# Crystals that contain tantalum: densities of states near the Fermi level

Calculated values of densities of states near the Fermi level for 11 crystals that contain tantalum follow. Method: LDA. Program: SIESTA. Structures had been relaxed with r2SCAN+rVV10 before these calculations. Mean atomic masses follow from the formulas, not from the calculations.

```
crystal	structure	mean atomic mass (u)	DOS within 0.2 eV of the Fermi level (states/eV per atom)
TaNbPdSe6	Cm	94.90	0.17
Ti2TaS6	C2/m	52.12	0.40
Hf2TaSe4S2	P3m1	101.99	0.32
TaMoSe4	Cm	98.80	0.59
TaSn2Se4S2	P3m1	88.71	0.29
TaPt2Se4S2	P3m1	105.68	0.30
Zr2TaS6	C2/m	61.75	0.35
TaMo2S6	C2/m	62.80	0.23
TaPt2Te3Se3	P3m1	132.31	0.46
TaW2Se4S2	P3m1	103.18	0.47
TaPt2S6	C2/m	84.83	0.55
```

Knowing the density of states near the Fermi level says little here about the mean atomic mass.